Computed net spin moment per atom and work function for films that contain cobalt

Each row of the table is one of 19 films that contain cobalt, and the columns give the net spin moment per atom and work function. These values were obtained by calculation with PBE in Quantum ESPRESSO.

| crystal | crystal structure | film | net moment per atom (μB) | work function (eV) |
|---|---|---|---|---|
| Fe4Co(0001) | R-3m | 8.2 Å | 2.5 | 3.84 |
| Fe3Co2Pt(110) | P4/mmm | 5.9 Å | 2.1 | 4.86 |
| Fe2Co5(0001) | – | 14 Å, Fe at the surface | 1.9 | 4.91 |
| Co2Pd(10-10) | P6_3/mmc | 3.6 Å | 1.5 | 4.49 |
| CoRh(11-20) | WC type | 6.6 Å | 1.4 | 4.40 |
| Co2Ag(111) | – | 7 Å, Co at the surface | 1.3 | 4.76 |
| CoPt(11-20) | R-3m | 4.1 Å | 1.2 | 4.98 |
| CoRh2(11-20) | – | 8 Å, Co at the surface | 1.1 | 4.46 |
| Co2Ni5(110) | – | 9 Å, Co at the surface | 1.0 | 4.37 |
| CoNiRu(11-20) | P3m1 | 3.9 Å | 0.9 | 4.38 |
| CoNiCu(010) | Imm2 | 5.4 Å | 0.8 | 4.80 |
| Co2Pd7(110) | – | 12 Å, Co at the surface | 0.8 | 4.23 |
| AlCo(10-11) | R-3m | 4.7 Å | 0.7 | 4.49 |
| MnCoAs2(100) | Pmn2_1 | 3.4 Å | 0.6 | 4.83 |
| FeCoB2(010) | P2_1/m | 6.0 Å | 0.3 | 5.05 |
| ZrCoH3(100) | Cmcm | 7.1 Å | 0.2 | 3.75 |
| Al4Co(10-11) | R-3m | 7.3 Å | 0.1 | 4.26 |
| Al3Ga2Co5(110) | – | 10 Å, Ga at the surface | 0.0 | 4.85 |
| SrCo2As2(101) | I4/mmm | 7.5 Å | 0.0 | 3.99 |

Plotting work function against net spin moment per atom for these crystals would give no clear trend. Group the crystals by whether they contain iron. The 4 that do have a mean net spin moment per atom of 1.7 μB, the others one of 0.8 μB.